Listed below are the effective electron mass, density, lattice parameter a and longitudinal speed of sound of 14 crystals of space group I-4, each computed at the r2SCAN level with GPAW.

| crystal | electron mass (mₑ) | density (g/cm³) | a (Å) | longitudinal speed of sound (km/s) |
|---|---|---|---|---|
| In4SeC2S | 0.1 | 5.8 | 5.631 | 4.84 |
| AlGaAg2Te4 | 0.1 | 5.6 | 6.358 | 3.58 |
| In2CdSe4 | 0.1 | 5.3 | 5.928 | 3.11 |
| Ga4Ge2SeS | 0.1 | 4.8 | 5.663 | 4.85 |
| Ga4SiGeSe2 | 0.1 | 4.7 | 5.713 | 4.88 |
| NaGa2AgSe4 | 0.2 | 4.7 | 6.279 | 3.63 |
| Be2SiGeAs4 | 0.3 | 4.5 | 5.375 | 6.02 |
| AlGaAg2S4 | 0.2 | 4.3 | 5.756 | 4.76 |
| ZnAlCdAgS4 | 0.2 | 4.2 | 5.699 | 4.90 |
| NaAl2AgSe4 | 0.2 | 4.1 | 6.253 | 3.97 |
| Be2GeSnP4 | 0.4 | 3.7 | 5.302 | 6.72 |
| GeSnS4 | 0.4 | 3.4 | 5.796 | 3.24 |
| Al4SeC2S | 0.3 | 3.2 | 5.105 | 8.13 |
| Be2SiGeP4 | 0.3 | 2.9 | 5.160 | 8.10 |

A tendency was seen for the longitudinal speed of sound to be lower in crystals with a larger lattice parameter a. An exception was AlGaAg2Te4, whose lattice parameter a of 6.358 Å exceeded the 5.928 Å of In2CdSe4, while its longitudinal speed of sound of 3.58 km/s was higher than the 3.11 km/s of In2CdSe4. The mean longitudinal speed of sound was 6.95 km/s among the 3 crystals that contain beryllium and 4.54 km/s among those that did not. The longitudinal speed of sound was highest for Al4SeC2S (8.13 km/s) and lowest for In2CdSe4 (3.11 km/s).